### Band gaps computed for crystals that contain oxygen

The table lists band gaps for 8 crystals that contain oxygen, calculated with PBEsol in GPAW 26.7.0. Mean atomic mass comes from the formula, not from the calculations. The band gaps here come from PBEsol, which usually gives values smaller than those measured.

```json
[
  {"crystal": "SrGeCO", "structure": "R3m", "mean atomic mass (u)": 47.06, "band gap (eV)": 0.000},
  {"crystal": "ZrRuO4", "structure": "I4_1md", "mean atomic mass (u)": 42.72, "band gap (eV)": 0.000},
  {"crystal": "Rb2BiAsO6", "structure": "Fm-3m", "mean atomic mass (u)": 55.08, "band gap (eV)": 0.000},
  {"crystal": "La2TiBiO6", "structure": "R3", "mean atomic mass (u)": 63.07, "band gap (eV)": 0.439},
  {"crystal": "PdSeO4", "structure": "C2/c", "mean atomic mass (u)": 41.56, "band gap (eV)": 1.298},
  {"crystal": "MnZnO3", "structure": "R-3", "mean atomic mass (u)": 33.66, "band gap (eV)": 1.504},
  {"crystal": "LuScAl2O6", "structure": "P4/mmm", "mean atomic mass (u)": 36.99, "band gap (eV)": 1.788},
  {"crystal": "Na2SbNO6", "structure": "R32", "mean atomic mass (u)": 27.77, "band gap (eV)": 1.883}
]
```

The band gap and the mean atomic mass tend to move in opposite directions across the table. The trend breaks for La2TiBiO6 and SrGeCO. Although the band gap of La2TiBiO6 is larger, at 0.439 eV against 0.000 eV, its mean atomic mass of 63.07 u is higher than the 47.06 u of SrGeCO.